Calculations with r2SCAN in the unnamed plane-wave code give the volume per atom and minimum direct gap of 11 crystals of space group R-3m that contain oxygen. The table collects the results. The mean atomic mass in the table was not computed. It is fixed by the chemical formula.

```
crystal,volume per atom (Å³),minimum direct gap (eV),mean atomic mass (u)
BaHgO2,23.834,3.08,92
RbBiO2,18.581,2.00,82
KBiO2,17.419,2.09,70
InAgO2,14.752,1.51,64
Ba3As2O8,15.809,5.38,53
KSbO2,16.586,1.72,48
Sr3Nb2O8,15.676,5.01,44
Mg4Cd3O7,10.904,1.33,39
KAsO2,14.270,1.97,37
NaAlO2,9.386,5.91,20
MgO,9.370,5.00,20
```

Knowing the minimum direct gap of a crystal in this table does not tell us much about its mean atomic mass.